**Computed volume per atom, longitudinal speed of sound, transverse speed of sound and Poisson's ratio for crystals that contain titanium**

Calculated with SevenNet-l3i5 in SevenNet, the volume per atom, longitudinal speed of sound, transverse speed of sound and Poisson's ratio of 14 crystals that contain titanium are summarized in the following table.

```
crystal             volume per atom (Å³)  longitudinal speed of sound (km/s)  transverse speed of sound (km/s)  Poisson's ratio
Ti3VN4 (Pm-3m)                     9.460                                 8.8                             4.569             0.32
Hf2TiNbO8 (P2/m)                  12.130                                 6.7                             3.378             0.33
Ti4Cr3N7 (C2/m)                    9.360                                 7.7                             3.876             0.33
LaTiAl2O6 (P-3m1)                 11.579                                 7.0                             3.413             0.34
TiTaRu2 (P4/mmm)                  15.333                                 5.2                             2.020             0.41
Mg2TiSn3O10 (Cm)                  13.074                                 6.6                             3.438             0.31
TiVC2 (Fd-3m)                      9.560                                 9.4                             5.427             0.25
Ti2SiGeO8 (Immm)                   9.784                                 9.1                             5.098             0.27
TiSiGeSnO8 (Imm2)                 10.209                                 8.3                             4.637             0.27
TiMoP2 (Imm2)                     14.864                                 6.7                             3.531             0.31
Y3TiO6 (R3)                       13.816                                 6.3                             2.975             0.36
TiVO4 (I4_1md)                    10.513                                 9.0                             4.606             0.32
TiPd3 (Cu3Au type)                15.167                                 5.0                             2.417             0.35
LaTi2BiO6 (P4/mmm)                12.403                                 5.5                             2.427             0.38
```

At 15.333 Å³, the volume per atom of TiTaRu2 is the largest in the table. That of Ti4Cr3N7, 9.360 Å³, is the smallest. With few exceptions, the longitudinal speed of sound is lower where the volume per atom is larger. One departure from this trend involves Ti2SiGeO8 and Ti4Cr3N7: although the volume per atom of Ti2SiGeO8 is larger (9.784 Å³ versus 9.360 Å³), its longitudinal speed of sound, 9.1 km/s, is higher than that of Ti4Cr3N7, 7.7 km/s. Of the crystals in the table, 3 contain vanadium. Their mean volume per atom is 9.844 Å³, whereas that of the others is 12.520 Å³.